## Table of band gaps for crystals of space group P-43m

Calculated band gaps for 13 crystals of space group P-43m. Method: r2SCAN. Code: VASP. Structures were relaxed beforehand with a different method, PBEsol. Not computed: mean atomic mass. It is fixed by the formula.

```
crystal      mean atomic mass (u)  band gap (eV)
Si3GeC4                     25.62           1.95
Ga3InN4                     47.50           1.39
Cd3HgS4                     83.26           1.11
Zr3HfSe8                    90.33           0.84
Cd3HgTe4                   131.03           0.79
Al3GaSb4                    79.71           0.77
Si3Ge5                      55.93           0.67
TiInF4                      39.78           0.00
Ti3AlN4                     28.33           0.00
CdHg3Te4                   153.07           0.00
Ga4As3N                     64.71           0.00
Mn4FeRh7Si4                 69.27           0.00
Cu3SbTe4                   102.85           0.00
```

In this table, band gap does not track mean atomic mass in any visible way.